Below are 11 films that contain carbon. For each, the band gap and mean nearest-neighbour distance were calculated with r2SCAN+D3(BJ), using the unnamed code.

| crystal | crystal structure | film | band gap (eV) | mean nearest-neighbour distance (Å) |
|---|---|---|---|---|
| CO2(001) | P4_12_12 | 12.7 Å | 6.314 | 1.3383 |
| ZnCN2(110) | I-42d | 12.4 Å | 3.493 | 1.3963 |
| CdCN2(11-20) | R-3m | 12.3 Å | 2.553 | 1.4922 |
| Ag2CO3(001) | P2_1/m | 9.8 Å | 1.336 | 1.5750 |
| SiC(100) | C2/m | 19.9 Å | 0.692 | 1.7342 |
| Mg3RuC4(100) | Immm | 8.5 Å | 0.000 | 1.7904 |
| RbSrCO3F(11-20) | P-6m2 | 5.3 Å | 4.228 | 1.8382 |
| TiV2C2(11-20) | R-3m | 10.3 Å | 0.000 | 1.9804 |
| TaNbC2(110) | P4/mmm | 8.9 Å | 0.000 | 2.1316 |
| TaC(110) | rock salt | 14.1 Å | 0.000 | 2.1744 |
| HfTaNbC3(010) | Imm2 | 11.2 Å | 0.000 | 2.1862 |

An inverse trend is visible. Crystals with a larger mean nearest-neighbour distance mostly show a smaller band gap. Compare RbSrCO3F(11-20) and Ag2CO3(001). The mean nearest-neighbour distance of RbSrCO3F(11-20) is larger, at 1.8382 Å against 1.5750 Å. Yet its band gap is larger: 4.228 eV against 1.336 eV. Of all entries, HfTaNbC3(010) has the largest mean nearest-neighbour distance (2.1862 Å). At the other end stands CO2(001), with 1.3383 Å.